### Calculated shear modulus and elastic constant C11 of crystals that contain indium

Using SevenNet and SevenNet-l3i5+D3(BJ), we calculated the shear modulus and elastic constant C11 of 11 crystals that contain indium, and the table that follows lists them for each crystal.

\begin{tabular}{lrrr}
\hline
crystal & structure & shear modulus (GPa) & C11 (GPa) \\
\hline
ScInN2 & P4/mmm & 102.85 & 342 \\
GaIn4N5 & I-4 & 53.23 & 197 \\
GaInCu2O4 & P-3m1 & 44.21 & 188 \\
InN & zinc blende & 45.56 & 161 \\
AlIn3P4 & P3m1 & 33.46 & 111 \\
AlIn2P3 & P3m1 & 33.66 & 109 \\
Al2In3As3P2 & R3m & 29.80 & 108 \\
In2AsP & P-4m2 & 27.98 & 101 \\
AlIn2As3 & P3m1 & 23.75 & 95 \\
Al4In4Sb4As3P & R3m & 20.63 & 84 \\
GaInSe2 & R3m & 12.36 & 68 \\
\hline
\end{tabular}

As a rule, though not without exceptions, the crystals whose elastic constant C11 is higher are also those whose shear modulus is higher. Contrary to this tendency, GaInCu2O4 has a higher elastic constant C11 than InN (188 GPa against 161 GPa), while its shear modulus is lower (44.21 GPa against 45.56 GPa).

The calculations cannot tell us whether each of these crystals can be made, and a few of them exist only on paper.